Below are 14 crystals of three elements with their densities of states near the Fermi level, calculated with LAK using VASP 6.6.1. All structures had been relaxed with LDA before these calculations. The mean atomic mass is not a calculated result. It follows from the formula.

| crystal | structure | DOS within 0.2 eV of the Fermi level (states/eV per atom) | mean atomic mass (u) |
|---|---|---|---|
| ZrTiPb2 | Pmma | 0.37 | 138 |
| Mg3Hf3Tl2 | Amm2 | 0.53 | 127 |
| GePb5C4 | R3m | 0.17 | 116 |
| LaGa3Au | I-4m2 | 0.23 | 109 |
| NiSnSb2 | R3m | 0.59 | 105 |
| In4Sb3N | Amm2 | 0.25 | 105 |
| LaTiSi | I4_1md | 1.23 | 72 |
| InBAs2 | R3m | 0.04 | 69 |
| Co2NiGe2 | P3m1 | 0.75 | 64 |
| BaPbH4 | P-6m2 | 0.04 | 58 |
| Ti4Si3Ge | Cmmm | 0.47 | 44 |
| MnCr3Si4 | R3 | 0.51 | 40 |
| Ti4NbN5 | R-3m | 0.37 | 35 |
| Al4GeC2 | R3m | 0.23 | 29 |

Averaged over the 3 crystals that contain silicon, the density of states near the Fermi level is 0.74 states/eV per atom. For the others it is 0.32 states/eV per atom. The mean atomic mass does not follow the density of states near the Fermi level in any clear way.